### Films with (100) faces: mean nearest-neighbour distance and surface energy

We report here the mean nearest-neighbour distance and surface energy of 19 films with (100) faces, each calculated with PBEsol in Quantum ESPRESSO.

\begin{tabular}{lrrrr}
\hline
crystal & crystal structure & film & mean nearest-neighbour distance (Å) & surface energy (J/m²) \\
\hline
Mn2AlB2(100) & Cmmm & 8.6 Å & 1.996 & 3.540 \\
FeCoB2(100) & Pmn2\_1 & 4.5 Å & 1.931 & 3.438 \\
Y2Sc3N5(100) & C2/m & 14.2 Å & 2.182 & 2.851 \\
HfTiN(100) & Pmn2\_1 & 7.8 Å & 2.046 & 2.708 \\
TaNbAsP(100) & Imm2 & 11.8 Å & 2.493 & 2.692 \\
Sc3CoC4(100) & Immm & 8.5 Å & 1.828 & 2.440 \\
IrO2(100) & rutile & 11.2 Å & 1.951 & 2.258 \\
Cu2Pt(100) & I4/mmm & 5.5 Å & 2.501 & 2.015 \\
NiPdSi2(100) & Pmn2\_1 & 6.8 Å & 2.284 & 1.807 \\
PdPtSiGe(100) & Pmn2\_1 & 5.4 Å & 2.405 & 1.506 \\
CoSbS(100) & Pmn2\_1 & 9.0 Å & 2.233 & 1.281 \\
LaInO3(100) & Pnma & 8.9 Å & 2.163 & 1.080 \\
GaAu(100) & Pnma & 12.1 Å & 2.597 & 1.028 \\
HfTiO4(100) & I-4m2 & 5.8 Å & 1.888 & 0.861 \\
In5SbP4(100) & I-4m2 & 6.4 Å & 2.567 & 0.648 \\
AlIn2Sb2N(100) & I-4m2 & 6.2 Å & 2.418 & 0.527 \\
In2Hg(100) & I4/mmm & 5.1 Å & 3.123 & 0.526 \\
MgCd4Te3Se2(100) & I-4m2 & 4.5 Å & 2.646 & 0.275 \\
Cs4PF(100) & Pmn2\_1 & 8.5 Å & 2.923 & 0.195 \\
\hline
\end{tabular}

Among the crystals listed, the largest mean nearest-neighbour distance is found for In2Hg(100), at 3.123 Å, while Sc3CoC4(100) has the smallest, at 1.828 Å. There is a clear tendency for the mean nearest-neighbour distance to be smaller in crystals whose surface energy is higher.

Exceptions do occur. TaNbAsP(100) has a higher surface energy than HfTiO4(100) (2.692 J/m² against 0.861 J/m²), yet its mean nearest-neighbour distance is larger (2.493 Å against 1.888 Å). AlIn2Sb2N(100) and In2Hg(100) have nearly the same surface energy (0.527 J/m² and 0.526 J/m²) but clearly different mean nearest-neighbour distances (2.418 Å and 3.123 Å).